This section reports the volume per atom, density of states near the Fermi level and density of 10 crystals of three elements. The values were computed at the LDA level using VASP.

```
crystal    structure  volume per atom (Å³)  DOS within 0.2 eV of the Fermi level (states/eV per atom)  density (g/cm³)
Ru2MoB4         Immm                 9.011                                                       0.46             8.99
Al4GeC2          R3m                14.091                                                       0.27             3.44
NbRuMo2        F-43m                15.118                                                       0.98            10.60
Zr3NbN4        P-6m2                11.233                                                       0.38             7.81
BaHfPt2         Amm2                24.488                                                       0.72            11.97
Nb5Co4W       P4/mmm                14.015                                                       1.07            10.47
NbVMo2         F-43m                14.922                                                       0.69             9.34
Al3Cu2Ag        P2/m                13.828                                                       0.31             6.32
Sc3Ga3In2      P-6m2                19.832                                                       0.86             6.00
LaPd2Ge2      I4/mmm                18.626                                                       0.55             8.86
```

The density of states near the Fermi level and the density tend to increase together. Sc3Ga3In2 and Ru2MoB4 run against this tendency. Sc3Ga3In2 has the higher density of states near the Fermi level (0.86 states/eV per atom against 0.46 states/eV per atom), yet its density is lower (6.00 g/cm³ against 8.99 g/cm³). Averaged over the 4 crystals that contain niobium, the density of states near the Fermi level is 0.78 states/eV per atom. The remaining crystals average 0.53 states/eV per atom. LDA usually gives volumes slightly smaller than measured ones. The calculated densities are therefore slightly too high.